## A look at mean nearest-neighbour distance, band gap and surface energy in films that contain gallium

Here are 7 films that contain gallium, each with its mean nearest-neighbour distance, band gap and surface energy. The numbers come from calculations with r2SCAN, run in VASP 6.6.1.

```
crystal,crystal structure,film,mean nearest-neighbour distance (Å),band gap (eV),surface energy (J/m²)
GaInTe2(11-20),R-3m,6.4 Å,2.8117,0.0,0.31
GaHgSbTe(11-20),R3m,11.1 Å,2.6676,0.9,0.30
GaAu(001),Pnma,9.4 Å,2.6225,0.0,0.95
LiGaSe2(110),I-42d,8.3 Å,2.3889,2.9,0.46
GaN(110),rock salt,4.5 Å,2.0655,0.0,2.38
AlGaPN(11-20),P3m1,5.2 Å,1.9806,1.5,0.75
ScGaN2(10-10),R-3m,4.5 Å,1.9329,0.2,2.39
```

The surface energy spans a range from 0.30 J/m² for GaHgSbTe(11-20) to 2.39 J/m² for ScGaN2(10-10). As a rule, the mean nearest-neighbour distance is smaller where the surface energy is higher. The tendency does not hold for GaInTe2(11-20) and GaHgSbTe(11-20). Of the two, GaInTe2(11-20) has the higher surface energy, at 0.31 J/m² compared with 0.30 J/m². But its mean nearest-neighbour distance of 2.8117 Å is larger than the 2.6676 Å of GaHgSbTe(11-20). The mean surface energy comes to 1.84 J/m² for the 3 crystals that contain nitrogen. It comes to 0.51 J/m² for all the others.